**Densities of states near the Fermi level of crystals of space group C2/m from calculation**

We calculated the densities of states near the Fermi level of 10 crystals of space group C2/m with WC, using FLEUR, and collect the results in the table below. The geometries underlying these results were relaxed with PBE in a preceding step. The mean atomic mass is included for reference and is fixed by the formula, independent of the calculations.

```
crystal    DOS within 0.2 eV of the Fermi level (states/eV per atom)  mean atomic mass (u)
LuAg2RuO4                                                       0.46                  69.5
TaW7                                                            0.40                 183.5
TaGa6W                                                          0.45                  97.9
CrW7                                                            0.53                 167.4
BaSc2ZrS4                                                       0.40                  55.8
W2Mo3                                                           0.58                 131.1
AgAu5                                                           0.27                 182.1
RhRu                                                            1.17                 102.0
Ni2WMo2                                                         0.68                  98.6
FeCo                                                            0.89                  57.4
```

Values of the density of states near the Fermi level span the interval between 0.27 states/eV per atom, found for AgAu5, and 1.17 states/eV per atom, found for RhRu. The mean atomic mass and the density of states near the Fermi level vary largely independently of one another in the present data.